## Table of maximum gap near the Fermi level and outward shift of the neighbours for silicon vacancies

Below are 10 silicon vacancies with their maximum gap near the Fermi level and outward shift of the neighbours. Every value comes from an r2SCAN calculation in VASP.

| crystal | crystal structure | defect | max. gap near the Fermi level (eV) | mean outward shift of neighbours (Å) |
|---|---|---|---|---|
| SnSiO4 | Cmmm | Si vacancy, cell of 23 atoms | 2.980 | 0.210 |
| Li2SiO3 | Cmc2_1 | Si vacancy, cell of 35 atoms | 4.509 | -0.144 |
| Na2SiO3 | Cmc2_1 | Si vacancy, cell of 35 atoms | 2.612 | -0.214 |
| Si5GeN8 | I-4 | Si vacancy (site 2 of 2), cell of 27 atoms | 2.446 | 0.181 |
| Si3N4 | I-43d | Si vacancy, cell of 27 atoms | 3.248 | 0.131 |
| BaSi6N8O | Imm2 | Si vacancy (next to 4 N), cell of 31 atoms | 3.309 | 0.151 |
| Si7SnC8 | Cm | Si vacancy (site 5 of 7), cell of 31 atoms | 1.241 | 0.273 |
| TiSi4C5 | R3m | Si vacancy (site 1 of 4), cell of 39 atoms | 0.862 | 0.301 |
| Al2SiO5 | Pnma | Si vacancy, cell of 31 atoms | 3.664 | 0.137 |
| SiC | P6_3mc | Si vacancy (site 1 of 3), cell of 47 atoms | 0.623 | 0.266 |

Of all entries, the Si vacancy in Li2SiO3 shows the largest maximum gap near the Fermi level and the Si vacancy in SiC the smallest maximum gap near the Fermi level. There is a tendency for the maximum gap near the Fermi level to be smaller in crystals whose outward shift of the neighbours is larger. Compare the Si vacancy in BaSi6N8O with the Si vacancy in Na2SiO3: a larger outward shift of the neighbours for the Si vacancy in BaSi6N8O (0.151 Å against -0.214 Å) comes with a larger maximum gap near the Fermi level (3.309 eV against 2.612 eV). Averaged over the 3 crystals that contain carbon, the maximum gap near the Fermi level is 0.909 eV. For the remaining crystals it is 3.253 eV.